We report the band gap and mean nearest-neighbour distance of 10 crystals of three elements. The values were obtained from r2SCAN+D3(BJ) calculations in VASP. Unlike the other columns, the mean atomic mass was not calculated but taken from the formula.

| crystal | structure | mean atomic mass (u) | band gap (eV) | mean nearest-neighbour distance (Å) |
|---|---|---|---|---|
| WTeSe | R3m | 130.1 | 1.0 | 2.601 |
| Ga8Te3Se5 | P3m1 | 83.5 | 0.9 | 2.482 |
| InBiTe3 | Cm | 141.3 | 0.3 | 2.990 |
| As4SeS | Pc | 68.5 | 0.0 | 2.351 |
| SnPbP2 | R3m | 97.0 | 0.8 | 2.554 |
| CsAuO | Cmcm | 115.3 | 1.8 | 2.343 |
| PtTeS | P3m1 | 118.2 | 0.0 | 2.539 |
| InB7P8 | Pmm2 | 27.4 | 0.0 | 1.878 |
| W4SeS7 | Cm | 86.6 | 1.1 | 2.414 |
| NaSi2N3 | Cmc2_1 | 20.2 | 5.1 | 1.817 |

The mean nearest-neighbour distance is largest for InBiTe3 and smallest for NaSi2N3. There is a tendency for the mean atomic mass to be higher where the mean nearest-neighbour distance is larger. A departure from this pattern appears for Ga8Te3Se5 and CsAuO. The mean nearest-neighbour distance is larger for Ga8Te3Se5 (2.482 Å) than for CsAuO (2.343 Å), yet the mean atomic mass is lower for Ga8Te3Se5 (83.5 u) than for CsAuO (115.3 u).